Results for cadmium-doped crystals: distance to the site's neighbours, density of states near the Fermi level and change in volume per atom

We calculate distance to the site's neighbours, density of states near the Fermi level and change in volume per atom for 9 cadmium-doped crystals with HSE06, using the unnamed plane-wave code, and list them below.

```
crystal   crystal structure                      defect  mean distance to neighbours (Å)  DOS within 0.4 eV of the Fermi level (states/eV per atom)  change in volume (%)
TaC               rock salt  Cd-doped, cell of 54 atoms                             2.33                                                      0.225                  0.75
AlCo              CsCl type  Cd-doped, cell of 32 atoms                             2.53                                                      0.161                  2.05
NbN                 WC type  Cd-doped, cell of 36 atoms                             2.37                                                      0.138                  0.93
Bi                     R-3m  Cd-doped, cell of 32 atoms                             3.36                                                      0.223                 -0.52
In2Pt          antifluorite  Cd-doped, cell of 24 atoms                             2.81                                                      0.356                 -0.01
Mg3Sc2Ru             P4/mmm  Cd-doped, cell of 54 atoms                             3.14                                                      0.342                 -0.43
AlCo2Si2              P-3m1  Cd-doped, cell of 45 atoms                             2.46                                                      0.251                  1.50
TiAl                 P4/mmm  Cd-doped, cell of 32 atoms                             2.89                                                      0.602                  0.92
InNi              CsCl type  Cd-doped, cell of 32 atoms                             2.74                                                      0.317                 -0.14
```

At the top in distance to the site's neighbours stands Cd-doped Bi with 3.36 Å, at the bottom Cd-doped TaC with 2.33 Å. Crystals with a larger distance to the site's neighbours tend to have a smaller change in volume per atom. Exceptions exist, among them Cd-doped AlCo and Cd-doped TaC. The distance to the site's neighbours of Cd-doped AlCo is larger (2.53 Å versus 2.33 Å), while its change in volume per atom is larger (2.05 % versus 0.75 %).